## Computed mean nearest-neighbour distance, density and band gap of crystals of space group Cm

The following table covers 15 crystals of space group Cm. It shows their calculated mean nearest-neighbour distance, density and band gap, obtained with WC in SIESTA 5.4.2. The mean atomic mass is not a calculated result. It follows directly from the formula of each crystal. We should keep one limit in mind. These calculations cannot tell us whether every crystal here can actually be made, and some exist only on paper.

```
crystal	mean nearest-neighbour distance (Å)	density (g/cm³)	mean atomic mass (u)	band gap (eV)
Al6SbAs4P	2.4543	3.56	51.2	1.21
NbVO5	1.7760	4.08	32.0	1.53
MgZn2Al3Sb3Te3	2.6690	4.52	82.0	1.40
GaCd2CuS4	2.3527	4.63	60.8	0.18
Al2Ga3InN6	1.9332	5.39	38.5	1.73
Ga5InSb3As3	2.5487	5.40	87.8	0.00
Ga6Sb5As	2.5995	5.43	91.8	0.00
MgIn2As	2.7708	5.59	82.2	0.00
Mg4In8SbAs3	2.7866	5.61	85.1	0.00
Zn3CdTe4	2.6691	5.65	102.4	1.01
Sc4AlGaIn2N8	2.1843	5.78	38.6	0.97
GaCd2CuTe4	2.6632	5.79	108.6	0.00
HfTi5C3N3	2.1143	6.80	41.3	0.00
TaNbP4	2.4569	6.99	66.3	0.00
TaNbSb2	2.7890	10.19	129.3	0.00
```

For the density, the two ends of the range are TaNbSb2 and Al6SbAs4P. TaNbSb2 sits at the top with 10.19 g/cm³, and Al6SbAs4P sits at the bottom with 3.56 g/cm³. Most crystals with a higher density have a smaller band gap. This is a tendency, not a strict rule. Sc4AlGaIn2N8 and Ga5InSb3As3 go against this tendency. Sc4AlGaIn2N8 has the higher density of the two (5.78 g/cm³ and 5.40 g/cm³), but its band gap of 0.97 eV is larger than that of Ga5InSb3As3, which is 0.00 eV. Another exception is Al2Ga3InN6 compared with Al6SbAs4P. Al2Ga3InN6 has the higher density, 5.39 g/cm³ against 3.56 g/cm³. Yet its band gap is larger, 1.73 eV compared with 1.21 eV. For the density, a mean of 7.09 g/cm³ holds for the 3 crystals that contain niobium, and a mean of 5.35 g/cm³ for the others.